Below are the volume per atom and Poisson's ratio of 10 crystals that contain tungsten. They were calculated with PET-OMat-S. The program was UPET.

```
crystal          volume per atom (Å³)  Poisson's ratio
TaWMoP3 (P3m1)                   15.0            0.235
TaCr2WP4 (Amm2)                  13.8            0.262
Co5RuW2 (Amm2)                   12.1            0.275
VW2N3 (Amm2)                      9.8            0.291
Co6W (I4/mmm)                    11.6            0.301
ZrWO4 (Pc)                       11.8            0.305
TiV2WO8 (P2)                     11.0            0.309
Ni3PtW (Cm)                      12.7            0.326
TiCrWN3 (P3m1)                    9.5            0.348
VWN2 (P4/mmm)                     9.7            0.425
```

As a rule, a higher Poisson's ratio goes with a smaller volume per atom in this table. Compare Ni3PtW with VW2N3. The Poisson's ratio is higher for Ni3PtW (0.326 against 0.291). The volume per atom is larger for Ni3PtW (12.7 Å³ against 9.8 Å³). This runs against the tendency.